Point defects in crystals that contain aluminium: maximum shift of a host atom, defect formation energy, gap between filled and empty levels and outward shift of the neighbours

8 point defects in crystals that contain aluminium were calculated with PBEsol in VASP. The table gives their maximum shift of a host atom, defect formation energy, gap between filled and empty levels and outward shift of the neighbours.

\begin{tabular}{lrrrrrr}
\hline
crystal & crystal structure & defect & max. shift of a host atom (Å) & defect formation energy (eV) & gap between filled and empty levels (eV) & mean outward shift of neighbours (Å) \\
\hline
AlGa7As6P2 & R3 & As vacancy (next to 1 Al and 3 Ga), cell of 31 atoms & 0.96 & 2.179 & 0.00 & -0.068 \\
AlGaIn2O6 & P-6m2 & In vacancy, cell of 29 atoms & 0.27 & 8.925 & 0.00 & 0.250 \\
Al2Ga2InN5 & Cm & Ga vacancy (site 2 of 2), cell of 29 atoms & 0.24 & 7.458 & 0.20 & 0.215 \\
AlIn2N3 & Imm2 & N vacancy (next to 1 Al), cell of 29 atoms & 0.21 & 2.255 & 0.00 & 0.210 \\
AlInSbAs & P3m1 & Sb-on-As antisite (next to 4 In), cell of 36 atoms & 0.19 & 0.363 & 0.00 & 0.133 \\
GaAlN2 & Cm & Ga vacancy (site 1 of 3), cell of 35 atoms & 0.18 & 7.685 & 0.17 & 0.168 \\
AlGa2In2P5 & R3m & In-on-Ga antisite (site 1 of 2), cell of 30 atoms & 0.14 & 0.317 & 0.97 & 0.137 \\
AlP & wurtzite & P-on-Al antisite, cell of 36 atoms & 0.07 & 1.627 & 0.49 & 0.005 \\
\hline
\end{tabular}

The gap between filled and empty levels and the maximum shift of a host atom tend to move in opposite directions across the table. The Ga vacancy in Al2Ga2InN5 and the Sb-on-As antisite in AlInSbAs go against this: the Ga vacancy in Al2Ga2InN5 has the larger gap between filled and empty levels (0.20 eV against 0.00 eV), yet its maximum shift of a host atom is larger, 0.24 Å against 0.19 Å. Mean gap between filled and empty levels: 0.49 eV for the 3 entries that contain phosphorus, 0.07 eV for the rest. Defect energies are for neutral defects, with atoms exchanged with the pure elements.